Calculations with HSE06 in the unnamed plane-wave code supplied the band gaps shown here for 8 crystals of space group Cmmm that contain oxygen. All crystal structures had been relaxed with PBE before these calculations. Mean atomic mass is not a calculated result but follows from the chemical formula.

| crystal | band gap (eV) | mean atomic mass (u) |
|---|---|---|
| NbRuO4 | 0.00 | 43 |
| BaSrPb2O6 | 0.48 | 74 |
| TaVO4 | 1.99 | 49 |
| GeSnO4 | 2.40 | 43 |
| Ti2Sn3O10 | 3.32 | 41 |
| ZrTiO4 | 3.60 | 34 |
| Hf2Sn3O10 | 3.88 | 58 |
| Zr2Sn3O10 | 3.90 | 47 |

Among all entries, Zr2Sn3O10 shows the largest band gap (3.90 eV) and NbRuO4 the smallest (0.00 eV). Sorted by mean atomic mass, the crystals fall in no recognizable order of band gap.